# Maximum atomic spin moment, density and mean nearest-neighbour distance for crystals that contain manganese

We start from a table of 6 crystals that contain manganese. For each one it gives the maximum atomic spin moment, density and mean nearest-neighbour distance, as calculated with AM05+U in VASP.

```
crystal,structure,max. spin moment of an atom (μB),density (g/cm³),mean nearest-neighbour distance (Å)
MgMnTe2,P-4m2,4.6,4.2,2.7807
MgMnSe2,P-4m2,4.6,3.7,2.5733
MgMnS2,P-4m2,4.5,2.6,2.4485
Ba2MnSnO6,P-3m1,3.2,5.9,2.1244
BaSrMnSnO6,P3m1,3.1,5.5,2.0978
Sr2MnSnO6,P-3m1,3.1,5.2,2.0684
```

If we order the crystals by mean nearest-neighbour distance, the maximum atomic spin moment mostly increases along the list as well. The largest mean nearest-neighbour distance in the table is that of MgMnTe2, at 2.7807 Å. At the other end stands Sr2MnSnO6, with 2.0684 Å. The mean nearest-neighbour distance increases steadily down the group: MgMnS2 2.4485 Å, MgMnSe2 2.5733 Å, MgMnTe2 2.7807 Å.